The table lists the density, bulk modulus, shear modulus and mean nearest-neighbour distance of 14 crystals that contain bismuth, which we calculate with r2SCAN in the unnamed code.

```
crystal        structure  density (g/cm³)  bulk modulus (GPa)  shear modulus (GPa)  mean nearest-neighbour distance (Å)
BaCaLi2Bi2         P-3m1            5.723               32.30                25.99                               3.0650
V2Fe2BiSb          P-4m2            9.166              163.81                49.65                               2.5131
VFeBi       half-Heusler           10.260              153.02                34.35                               2.5508
V4Fe4BiSb3         P-43m            8.584              169.38                59.10                               2.4947
KMgBi             P4/nmm            4.480               22.26                14.43                               3.2200
MgSn2Bi2            R-3m            7.494               41.13                21.82                               3.0613
In2CuBiSe2         I-4m2            6.332               49.38                17.88                               2.6049
Y4BiSb3            Pm-3m            6.369               62.44                39.46                               3.1178
CsMgBi            P4/nmm            5.239               17.15                10.67                               3.3061
Y4Bi3Sb            Pm-3m            7.360               59.63                37.39                               3.1462
In5Bi2P3           I-4m2            5.933               51.81                23.47                               2.6583
AlGa3Bi3As          Pmm2            6.590               48.76                28.33                               2.6553
BiVO4             P4/nbm            7.113              136.46                48.38                               1.8516
LiIn2BiSeS          Imm2            5.371               34.97                15.73                               2.5987
```

Of all entries, V4Fe4BiSb3 shows the highest shear modulus (59.10 GPa) and CsMgBi the lowest shear modulus (10.67 GPa). We see bulk modulus and shear modulus move together in most rows: a crystal with a higher bulk modulus usually has a higher shear modulus.

In2CuBiSe2 and BaCaLi2Bi2 go against this tendency: In2CuBiSe2 has the higher bulk modulus (49.38 GPa against 32.30 GPa), yet its shear modulus is lower, 17.88 GPa against 25.99 GPa. Likewise, VFeBi shows the higher bulk modulus (153.02 GPa, compared with 62.44 GPa for Y4BiSb3), while its shear modulus is lower: 34.35 GPa against 39.46 GPa for Y4BiSb3. Among the crystals that contain vanadium, 4 in all, the mean shear modulus is 47.87 GPa. For the rest it is 23.52 GPa.